We calculated the lattice parameter a and density of 8 crystals of space group Imm2 that contain antimony with PBE+D3 in CP2K 2026.2, and the table collects the results. The mean atomic mass needs no calculation beyond the formula itself.

```
crystal,a (Å),density (g/cm³),mean atomic mass (u)
In2AuSb3,4.6983,6.57,132.0
In2BSb3,4.2783,5.78,101.0
Ga3Sb2As,4.2759,5.31,87.9
Al2Ga3Sb3N2,3.8559,5.26,65.6
AlIn2Sb3,4.5655,5.11,103.7
AlGaInSb3,4.4791,5.04,96.1
Al2Ga3Sb3As2,4.2563,4.77,77.8
Al2Ga3Sb3P2,4.1837,4.45,69.0
```

A higher mean atomic mass tends to go with a larger lattice parameter a in this table. For In2BSb3 and AlGaInSb3, the mean atomic mass is 101.0 u and 96.1 u, and the lattice parameter a is 4.2783 Å and 4.4791 Å. Here the crystal with the higher mean atomic mass has the smaller lattice parameter a, against the tendency. Replacing one element by the next one down its group raises the lattice parameter a each time: Al2Ga3Sb3N2 3.8559 Å, Al2Ga3Sb3P2 4.1837 Å, Al2Ga3Sb3As2 4.2563 Å.